Each row of the table is one of 13 films with (11-20) faces, and the columns give the density of states near the Fermi level and work function. These values were obtained by calculation with PBE in GPAW 26.7.0 with local orbitals.

```
crystal         crystal structure                     film  DOS within 0.2 eV of the Fermi level (states/eV per atom)  work function (eV)
CoPtSi4(11-20)               R-3m                    5.9 Å                                                        0.5               4.864
ScGaAu(11-20)              P6_3mc                    4.4 Å                                                        1.0               4.189
HfMoC(11-20)                 P3m1                    4.7 Å                                                        0.6               3.413
AuSbTe2(11-20)                R3m                    8.3 Å                                                        0.6               4.836
Ru2N(11-20)                  R-3m                    5.5 Å                                                        0.8               5.580
ZrWN2(11-20)                P-6m2                    7.3 Å                                                        0.3               2.952
NbSiC2(11-20)                 R3m                    8.0 Å                                                        0.3               4.022
CoIrSi4(11-20)               R-3m                    5.8 Å                                                        0.5               4.770
MnB2(11-20)                P6/mmm                    7.5 Å                                                        0.3               5.489
Pd2TeSe(11-20)              P-6m2                    4.1 Å                                                        1.1               4.522
In2Bi3(11-20)                   –  12 Å, In at the surface                                                        0.6               3.700
TaAl(11-20)                  R-3m                    5.8 Å                                                        0.8               3.823
TaSiC2(11-20)                 R3m                    8.0 Å                                                        0.2               4.123
```

For work function and density of states near the Fermi level, this table shows no clear relation.